For 7 crystals of space group Pmn2_1 that contain selenium, the maximum zone-centre phonon frequency without LO shift, volume per atom and band gap were computed with r2SCAN in the unnamed code, and the results appear in the table.

| crystal | max. phonon at Γ, no LO shift (cm⁻¹) | volume per atom (Å³) | band gap (eV) |
|---|---|---|---|
| ZnBeSe2 | 535 | 19.82 | 2.9 |
| Zn2SeS | 319 | 21.12 | 2.2 |
| Cd2SeS | 281 | 27.07 | 1.2 |
| ZnPbSe2 | 222 | 28.46 | 1.5 |
| ZnHgSe2 | 214 | 25.85 | 0.3 |
| ZnCdSe2 | 212 | 25.62 | 1.3 |
| HgCdSe2 | 184 | 29.20 | 0.2 |

Broadly, the crystals with the larger band gaps were also those with the higher maximum zone-centre phonon frequencies without LO shift. A counterexample came from ZnPbSe2 and Cd2SeS: with 1.5 eV the band gap of ZnPbSe2 was larger than the 1.2 eV of Cd2SeS, but its maximum zone-centre phonon frequency without LO shift of 222 cm⁻¹ was lower than 281 cm⁻¹. The band gap ranged from 0.2 eV for HgCdSe2 to 2.9 eV for ZnBeSe2.